Results for films that contain fluorine: band gap, electron affinity and ionisation energy

Calculations with r2SCAN in VASP 6.6.1 provide the band gap, electron affinity and ionisation energy of 14 films that contain fluorine, which are set out in the table below. Before these calculations were carried out, the crystal structures had been relaxed with a different method, PBEsol.

\begin{tabular}{lrrrrr}
\hline
crystal & crystal structure & film & band gap (eV) & electron affinity (eV) & ionisation energy (eV) \\
\hline
AgF(001) & rock salt & 9.8 Å & 0.36 & 6.0 & 6.4 \\
TiInF4(110) & P-43m & 7.2 Å & 0.77 & 2.9 & 3.7 \\
SrZnNF(100) & P4/nmm & 7.3 Å & 1.32 & 3.3 & 4.6 \\
ZrSiN2F2(010) & – & 7 Å, F at the surface & 3.15 & 3.0 & 6.2 \\
LaH2F(11-20) & P6/mmm & 4.1 Å & 3.68 & 1.4 & 5.1 \\
BaIF(100) & P4/nmm & 9.2 Å & 4.46 & 1.0 & 5.4 \\
BaZnF4(110) & Cmc2\_1 & 8.0 Å & 5.26 & 1.2 & 6.4 \\
CaClF(111) & – & 8 Å, F at the surface & 5.46 & 1.1 & 6.5 \\
KF(001) & rock salt & 10.6 Å & 6.06 & 0.3 & 6.4 \\
Li3Al3Cl2F10(110) & – & 9 Å, Cl at the surface & 6.06 & 2.5 & 8.5 \\
CsHF2(100) & I4/mcm & 9.2 Å & 7.23 & 0.6 & 7.9 \\
LiAlF4(110) & – & 9 Å, F at the surface & 7.52 & 2.6 & 10.1 \\
CaF2(111) & fluorite & 15.6 Å & 7.66 & 0.9 & 8.5 \\
LuF3(10-10) & P-3m1 & 16.5 Å & 7.94 & 1.6 & 9.5 \\
\hline
\end{tabular}

On the whole, crystals with a higher ionisation energy also tend to have a larger band gap, although the tendency is not without exceptions. An exception can be seen in AgF(001) compared with LaH2F(11-20), since AgF(001) has a higher ionisation energy (6.4 eV as opposed to 5.1 eV) but a smaller band gap (0.36 eV as opposed to 3.68 eV). A close match in ionisation energy does not guarantee a similar band gap: AgF(001) and CaClF(111), with 6.4 eV and 6.5 eV, have a band gap of 0.36 eV and 5.46 eV respectively.